**Bulk modulus and minimum optical phonon frequency of crystals that contain gallium**

Here are 11 crystals that contain gallium. We calculated their bulk modulus and minimum optical phonon frequency with PET-OMat-S, using UPET 0.3.1.

| crystal | bulk modulus (GPa) | min. optical phonon at Γ (cm⁻¹) |
|---|---|---|
| K3GaP2 (C2/c) | 14 | 26.17 |
| BaGa2Te4 (Cccm) | 18 | 27.97 |
| GaIn3Sb2AsP (Pm) | 46 | 37.89 |
| Al3GaSb2As2 (P-4m2) | 56 | 53.94 |
| Al2Ga2SbAs3 (Cm) | 58 | 53.94 |
| TiCr2Ga5 (I4/mmm) | 69 | 100.63 |
| NbGaCu4O8 (I-4m2) | 70 | 89.13 |
| AlGaInP3 (Cm) | 72 | 78.00 |
| La4Ga2N5 (C2/m) | 90 | 30.99 |
| GaFe3 (Fm-3m) | 104 | 198.19 |
| CrGa8W (C2/m) | 104 | 54.79 |

- For the minimum optical phonon frequency, the two ends are GaFe3 at 198.19 cm⁻¹ and K3GaP2 at 26.17 cm⁻¹.
- Put the minimum optical phonon frequency next to the bulk modulus. Mostly, when one goes up, so does the other.
- But look at TiCr2Ga5 and La4Ga2N5. TiCr2Ga5 has the higher minimum optical phonon frequency, 100.63 cm⁻¹ against 30.99 cm⁻¹. Yet its bulk modulus is lower: 69 GPa against 90 GPa.
- Same thing with NbGaCu4O8 and CrGa8W. Look at minimum optical phonon frequency first. NbGaCu4O8 is at 89.13 cm⁻¹ and CrGa8W is at 54.79 cm⁻¹, so NbGaCu4O8 has the higher minimum optical phonon frequency. Now bulk modulus. NbGaCu4O8 is at 70 GPa and CrGa8W is at 104 GPa. So the bulk modulus of NbGaCu4O8 is lower.

A caveat. Not all of these crystals may be makeable. This kind of calculation does not say. Some are known only on paper.